Crystals of three elements: mean nearest-neighbour distance and density

For 9 crystals of three elements, the mean nearest-neighbour distance and density were calculated with PBE+D3 in SIESTA 5.4.2. The values are given below.

```
crystal	structure	mean nearest-neighbour distance (Å)	density (g/cm³)
Cd2PI	R3m	2.616	5.037
GaInSb2	Ima2	2.737	5.398
NaLi3F4	Pm-3m	2.119	2.613
Na6CdCl8	Fm-3m	2.751	2.479
LiBiO3	R-3c	1.959	6.966
K2SnTe3	Cmce	3.067	4.373
LiGaO2	P4/mmm	1.928	5.263
GaInSb2	R3m	2.733	5.398
MgSiN2	R3m	1.794	3.031
```

The mean nearest-neighbour distance does not follow the density in any clear way here. Density: maximum for LiBiO3 (6.966 g/cm³), minimum for Na6CdCl8 (2.479 g/cm³).